## Table of Young's modulus, basal-plane phonon-limited resistivity at 300 K, mean nearest-neighbour distance and electron mean free path at 300 K for crystals of space group P6_3mc

Each of the 11 crystals of space group P6_3mc in the table has its Young's modulus, basal-plane phonon-limited resistivity at 300 K, mean nearest-neighbour distance and electron mean free path at 300 K listed, as calculated with PBEsol in the unnamed code.

| crystal | Young's modulus (GPa) | basal-plane phonon-limited resistivity at 300 K (μΩ cm) | mean nearest-neighbour distance (Å) | electron mean free path at 300 K (nm) |
|---|---|---|---|---|
| ZrTaAlC | 286.5 | 16 | 2.370 | 12 |
| NbAlWC | 325.4 | 13 | 2.289 | 8 |
| TaAlMoC | 324.6 | 14 | 2.281 | 8 |
| TiAlWC | 325.2 | 16 | 2.262 | 7 |
| TiAlMoC | 311.3 | 18 | 2.258 | 7 |
| TiMoSiC | 306.2 | 30 | 2.227 | 6 |
| ZrAlWC | 286.0 | 25 | 2.321 | 6 |
| TaNiGe | 240.1 | 148 | 2.458 | 5 |
| TaSiC2 | 251.4 | 44 | 1.956 | 5 |
| NbNiGe | 232.3 | 167 | 2.459 | 4 |
| TiRuWC | 247.0 | 32 | 2.240 | 3 |

The Young's modulus ranges from 232.3 GPa for NbNiGe up to 325.4 GPa for NbAlWC. In most pairs, the crystal with the higher Young's modulus has the lower basal-plane phonon-limited resistivity at 300 K. An exception appears with TiAlMoC (Young's modulus 311.3 GPa, basal-plane phonon-limited resistivity at 300 K 18 μΩ cm) and ZrTaAlC (Young's modulus 286.5 GPa, basal-plane phonon-limited resistivity at 300 K 16 μΩ cm): the crystal with the higher Young's modulus, TiAlMoC, has the higher basal-plane phonon-limited resistivity at 300 K.